# Data on volume per atom and maximum zone-centre phonon frequency without LO shift for crystals that contain lead

The table lists the volume per atom and maximum zone-centre phonon frequency without LO shift of 8 crystals that contain lead, calculated with PET-OMAD-S in UPET.

<table>
<tr><th>crystal</th><th>structure</th><th>volume per atom (Å³)</th><th>max. phonon at Γ, no LO shift (cm⁻¹)</th></tr>
<tr><td>MgPb2TeO6</td><td>Fm-3m</td><td>13.00</td><td>749.4</td></tr>
<tr><td>HfPbO3</td><td>P4mm</td><td>14.04</td><td>542.6</td></tr>
<tr><td>La2AlPtPb2</td><td>Imm2</td><td>27.20</td><td>315.6</td></tr>
<tr><td>Ca4Ag2PbBi</td><td>R-3m</td><td>26.56</td><td>176.0</td></tr>
<tr><td>La2ZnAg4Pb</td><td>R-3m</td><td>22.58</td><td>158.2</td></tr>
<tr><td>CuSn2Pb2</td><td>Ccc2</td><td>25.08</td><td>142.2</td></tr>
<tr><td>Hg2PbTe2Se</td><td>Imm2</td><td>35.98</td><td>140.2</td></tr>
<tr><td>TlPbBr3</td><td>cubic perovskite</td><td>39.22</td><td>113.0</td></tr>
</table>

At the extremes of volume per atom lie TlPbBr3, with 39.22 Å³, and MgPb2TeO6, with 13.00 Å³. A larger volume per atom mostly goes with a lower maximum zone-centre phonon frequency without LO shift. La2AlPtPb2 departs from this trend: its volume per atom of 27.20 Å³ exceeds the 22.58 Å³ of La2ZnAg4Pb, yet its maximum zone-centre phonon frequency without LO shift of 315.6 cm⁻¹ is higher than the 158.2 cm⁻¹ of La2ZnAg4Pb.